For 10 crystals of three elements, mean nearest-neighbour distance, formation energy and density were computed with UPET 0.3.1 at the PET-MAD-S 1.6+D3(BJ) level and are collected below.

```
crystal           mean nearest-neighbour distance (Å)  formation energy (eV/atom)  density (g/cm³)
ScAuF4 (Cmmm)                                    2.08                      −2.867            5.582
Bi4Te3S3 (Cm)                                    2.92                      −0.367            7.258
SrPbCl4 (P4/nmm)                                 2.82                      −2.035            4.440
Al2InSb3 (P3m1)                                  2.68                      −0.205            4.807
ScAlN2 (R-3m)                                    2.10                      −1.881            4.311
Cd4Te3Se (P-43m)                                 2.73                      −0.584            5.736
GaIn5As6 (P-4m2)                                 2.59                      −0.368            5.596
Bi3SbTe6 (Cm)                                    3.05                      −0.256            7.290
SrCaF4 (P4/mmm)                                  2.40                      −4.296            3.835
Al4GaAs5 (I-4)                                   2.45                      −0.565            4.065
```

The highest density in the table belongs to Bi3SbTe6 (7.290 g/cm³), the lowest to SrCaF4 (3.835 g/cm³). Crystals with a higher density tend to have a larger mean nearest-neighbour distance as well. This does not hold for ScAuF4 and Al4GaAs5: ScAuF4 has the higher density (5.582 g/cm³ against 4.065 g/cm³), but its mean nearest-neighbour distance is smaller (2.08 Å against 2.45 Å).